# Table of change in volume per atom, distance to the site's neighbours and maximum gap near the Fermi level for antimony-doped crystals

For this part of the report, 11 antimony-doped crystals were calculated with PBE in the unnamed code, and their change in volume per atom, distance to the site's neighbours and maximum gap near the Fermi level are given in the table.

| crystal | crystal structure | defect | change in volume (%) | mean distance to neighbours (Å) | max. gap near the Fermi level (eV) |
|---|---|---|---|---|---|
| TiSe2O6 | P2_1/c | Sb-doped, cell of 36 atoms | 8.463 | 2.1572 | 1.66 |
| InAlN2 | Cm | Sb-doped, cell of 36 atoms | 6.269 | 2.4814 | 0.22 |
| Zn2GeSnO6 | R3 | Sb-doped, cell of 40 atoms | 3.347 | 2.0334 | 0.87 |
| In2Ge2O7 | Fd-3m | Sb-doped, cell of 44 atoms | 3.237 | 2.0039 | 0.82 |
| SiC | P6_3mc | Sb-doped, cell of 32 atoms | 3.013 | 2.0761 | 2.15 |
| MgTiO3 | R-3 | Sb-doped, cell of 40 atoms | 2.919 | 2.2467 | 1.88 |
| Hf2SiGeO8 | I-4 | Sb-doped, cell of 60 atoms | 2.367 | 1.9979 | 2.53 |
| Si4GeC5 | R3m | Sb-doped, cell of 40 atoms | 2.320 | 2.0861 | 1.58 |
| ZnCdTe2 | R3m | Sb-doped, cell of 28 atoms | 1.954 | 3.0044 | 0.68 |
| ZnSnO3 | R3c | Sb-doped, cell of 40 atoms | 0.999 | 2.0643 | 0.86 |
| Ge4Te3S | Cm | Sb-doped, cell of 32 atoms | 0.902 | 2.7924 | 0.32 |

The largest change in volume per atom in the table was found for Sb-doped TiSe2O6, at 8.463 %, while the smallest change in volume per atom was that of Sb-doped Ge4Te3S, at 0.902 %. Within this set of crystals, distance to the site's neighbours and change in volume per atom showed no clear connection.